### Point defects in crystals that contain yttrium: calculated distance to the site's neighbours, substitution energy and maximum atomic spin moment

We calculate the distance to the site's neighbours, substitution energy and maximum atomic spin moment of 12 point defects in crystals that contain yttrium with PBEsol in the unnamed code, and the table below gives the results.

```
crystal,crystal structure,defect,mean distance to neighbours (Å),substitution energy (eV),max. spin moment of an atom (μB)
Y2O3,P-3m1,"Ba-doped, cell of 45 atoms",2.6014,5.21,0.083
Y2Si2O7,P2_1/m,"H-doped, cell of 44 atoms",1.7600,6.52,0.093
YPO4,I4_1/amd,"F-doped, cell of 36 atoms",2.1297,2.19,0.122
Y2CN2O2,P6_3/mmc,"B-doped, cell of 42 atoms",1.3360,1.08,0.167
YScSi2O7,C2,"Sb-doped, cell of 33 atoms",1.9577,6.53,0.213
YCuO2,R-3m,"P-doped, cell of 52 atoms",2.0040,5.90,0.225
Y2TaNbO8,C2,"P-doped, cell of 24 atoms",2.3875,7.46,0.337
YGaO3,Pnma,"P-doped, cell of 40 atoms",2.4362,7.70,0.375
La5YO9,Cm,"P-doped, cell of 30 atoms",2.8313,6.10,0.426
Y2Ti2O7,Fd-3m,"N-doped, cell of 44 atoms",1.9454,5.32,0.498
Y3TaO7,Cmcm,"Mo-doped, cell of 44 atoms",1.9598,3.78,0.561
Ce2YO3,P-3m1,"Gd-doped, cell of 24 atoms",2.3887,0.05,6.730
```

The substitution energy is highest for P-doped YGaO3, at 7.70 eV, and lowest for Gd-doped Ce2YO3, at 0.05 eV. Sorting by distance to the site's neighbours leaves the substitution energy without a clear pattern. A close match in distance to the site's neighbours (2.3875 Å for P-doped Y2TaNbO8, 2.3887 Å for Gd-doped Ce2YO3) does not carry over to the substitution energy, which is 7.46 eV for P-doped Y2TaNbO8 and 0.05 eV for Gd-doped Ce2YO3.

The report treats neutral defects and gives their energies for atom exchange with the pure elements.